For each of 10 films that contain yttrium, we calculated the density of states near the Fermi level and surface energy with r2SCAN, using GPAW.

| crystal | crystal structure | film | DOS within 0.2 eV of the Fermi level (states/eV per atom) | surface energy (J/m²) |
|---|---|---|---|---|
| YTi2S4I(101) | P4/mmm | 12.4 Å | 0.54 | 0.26 |
| YSe(001) | rock salt | 8.5 Å | 0.38 | 0.50 |
| YSb(001) | rock salt | 18.4 Å | 0.08 | 0.60 |
| YS(001) | rock salt | 16.4 Å | 0.40 | 0.68 |
| YAs(001) | rock salt | 17.2 Å | 0.05 | 0.74 |
| YHg(110) | CsCl type | 15.6 Å | 0.90 | 1.02 |
| YAg(110) | CsCl type | 10.1 Å | 0.82 | 1.08 |
| YC2(001) | I4/mmm | 12.3 Å | 0.27 | 1.13 |
| Y2Pd2Pb(100) | P4/mbm | 11.6 Å | 0.47 | 1.22 |
| YB2(11-20) | P6/mmm | 11.5 Å | 0.36 | 2.09 |

At the two ends of the surface energy range stand YB2(11-20), at the top with 2.09 J/m², and YTi2S4I(101), at the bottom with 0.26 J/m². Knowing the surface energy of a crystal in this set tells us little about its density of states near the Fermi level.